Calculations with AM05 in VASP 6.6.1 give the effective electron mass and density of the 16 crystals that contain oxygen listed below.

<table>
<tr><th>crystal</th><th>electron mass (mₑ)</th><th>density (g/cm³)</th></tr>
<tr><td>SrZrO3 (cubic perovskite)</td><td>0.49</td><td>5.314</td></tr>
<tr><td>Mg2ZrTiO6 (P4/mmm)</td><td>0.28</td><td>3.831</td></tr>
<tr><td>LaAuO2 (Pnnm)</td><td>0.40</td><td>9.150</td></tr>
<tr><td>SnO2 (rutile)</td><td>0.18</td><td>6.812</td></tr>
<tr><td>LiZr2BiO6 (P4/mmm)</td><td>0.45</td><td>6.000</td></tr>
<tr><td>CsLiCrO4 (F-43m)</td><td>3.61</td><td>3.074</td></tr>
<tr><td>BaZr2GeO6 (Pmm2)</td><td>1.07</td><td>5.634</td></tr>
<tr><td>BaSrCa2Nb2O9 (P-3m1)</td><td>0.91</td><td>4.436</td></tr>
<tr><td>Ba2TiSnO6 (P4/mmm)</td><td>0.39</td><td>6.622</td></tr>
<tr><td>TiSiO4 (F-43m)</td><td>3.71</td><td>1.876</td></tr>
<tr><td>BaSn2PbO6 (Amm2)</td><td>0.37</td><td>8.066</td></tr>
<tr><td>Li4ZrPbO6 (C2)</td><td>0.68</td><td>5.605</td></tr>
<tr><td>Ge2CO6 (C222)</td><td>0.49</td><td>3.475</td></tr>
<tr><td>AlInCu2O4 (P-3m1)</td><td>0.54</td><td>5.857</td></tr>
<tr><td>AlInB2O6 (R-3)</td><td>0.64</td><td>4.689</td></tr>
<tr><td>Sr2ZrPbO6 (P4/mmm)</td><td>0.23</td><td>6.464</td></tr>
</table>

- As a rule, though not without exceptions, a higher density goes with a smaller effective electron mass in this table.
- The tendency does not hold for AlInCu2O4 and Mg2ZrTiO6. The density of AlInCu2O4 is higher (5.857 g/cm³ against 3.831 g/cm³), but its effective electron mass is larger (0.54 mₑ against 0.28 mₑ).
- Of all entries, LaAuO2 shows the highest density and TiSiO4 the lowest density.

These results say nothing about whether each crystal can be made, and some of the crystals exist only on paper.